**Results of a calculation of densities for crystals that contain platinum**

We calculated the densities of 13 crystals that contain platinum with PBE as implemented in VASP, and the table that follows reports the values obtained. The mean atomic mass listed for each crystal follows from its formula alone and does not come from the calculations.

| crystal | structure | mean atomic mass (u) | density (g/cm³) |
|---|---|---|---|
| AgPtC2N2 | P-1 | 59 | 6.8 |
| Al4Pt | Im-3m | 61 | 5.1 |
| Al3Pt | P6/mmm | 69 | 5.5 |
| Al3Pt | P-3m1 | 69 | 6.2 |
| VPtSe2 | P4/mmm | 101 | 10.1 |
| Sr3Pt | I4/mmm | 114 | 5.6 |
| PdPtSe2 | P-6m2 | 115 | 8.8 |
| KPt | rock salt | 117 | 5.8 |
| Pt3Ge2 | P-6m2 | 146 | 14.0 |
| PtSb2 | Pa-3 | 146 | 10.4 |
| Pt2Ge | antifluorite | 154 | 15.1 |
| Pt2As | Pnnm | 155 | 15.0 |
| PtBi | NiAs type | 202 | 14.2 |

A general tendency emerges from the data, in that a higher density is usually found in crystals with a higher mean atomic mass. Not all crystals follow the trend, as Sr3Pt and AgPtC2N2 show. The mean atomic mass is higher for Sr3Pt (114 u versus 59 u), but the density of Sr3Pt, 5.6 g/cm³, is lower than that of AgPtC2N2, 6.8 g/cm³. Even with its heavier atoms, Sr3Pt ends up less dense than AgPtC2N2. The volume per atom of Sr3Pt is 34.0 Å³, compared with 14.5 Å³ for AgPtC2N2, and as density equals mean atomic mass divided by volume per atom, this explains the difference. A second departure from this tendency appears for KPt and VPtSe2: although KPt has the higher mean atomic mass (117 u against 101 u), its density of 5.8 g/cm³ is lower than the 10.1 g/cm³ found for VPtSe2. Although its atoms are heavier, KPt is the less dense of the two, because they take up more room: the volume per atom is 33.7 Å³, against 16.6 Å³ for VPtSe2. As density is the mean atomic mass divided by the volume per atom, the larger volume accounts for the result.